## Table of volume per atom and density for crystals of three elements

Please find below the volume per atom and density of 16 crystals of three elements, which I calculated with r2SCAN in VASP. I should add that the mean atomic mass comes from the formula, not from the calculations.

\begin{tabular}{lrrrr}
\hline
crystal & structure & mean atomic mass (u) & volume per atom (Å³) & density (g/cm³) \\
\hline
Ge6SnPb5 & P-4m2 & 133 & 31.6 & 6.968 \\
Pb2Se3S & Fmm2 & 114 & 26.4 & 7.155 \\
Rb2TaBr6 & Fm-3m & 92 & 33.1 & 4.632 \\
Ag2BrCl & P-4m2 & 83 & 28.5 & 4.822 \\
Mg5ZnTe6 & P31m & 79 & 32.8 & 4.013 \\
InNi2Cu & P-6m2 & 74 & 15.1 & 8.145 \\
K4ZnSb2 & C222\_1 & 66 & 39.2 & 2.814 \\
HfTiN2 & Pmmn & 64 & 10.6 & 9.941 \\
Cu2SnS3 & Imm2 & 57 & 20.0 & 4.739 \\
Re3MoO12 & Pmmm & 53 & 13.4 & 6.553 \\
Ce2ZrO6 & P-3m1 & 52 & 12.6 & 6.857 \\
AlInP2 & Pmn2\_1 & 51 & 22.9 & 3.692 \\
TaVO4 & I-4m2 & 49 & 12.2 & 6.714 \\
LaCrO3 & Pnma & 48 & 11.9 & 6.689 \\
VInO4 & I4\_1/a & 38 & 11.0 & 5.781 \\
AlB3N4 & P6\_3mc & 14 & 7.0 & 3.431 \\
\hline
\end{tabular}

In the table, K4ZnSb2 has the largest volume per atom and AlB3N4 the smallest volume per atom, with values of 39.2 Å³ and 7.0 Å³ respectively. There is a general tendency for the volume per atom to be larger where the mean atomic mass is higher. This does not hold for Pb2Se3S and K4ZnSb2. The mean atomic mass of Pb2Se3S is higher, at 114 u against 66 u, but its volume per atom is smaller, at 26.4 Å³ against 39.2 Å³.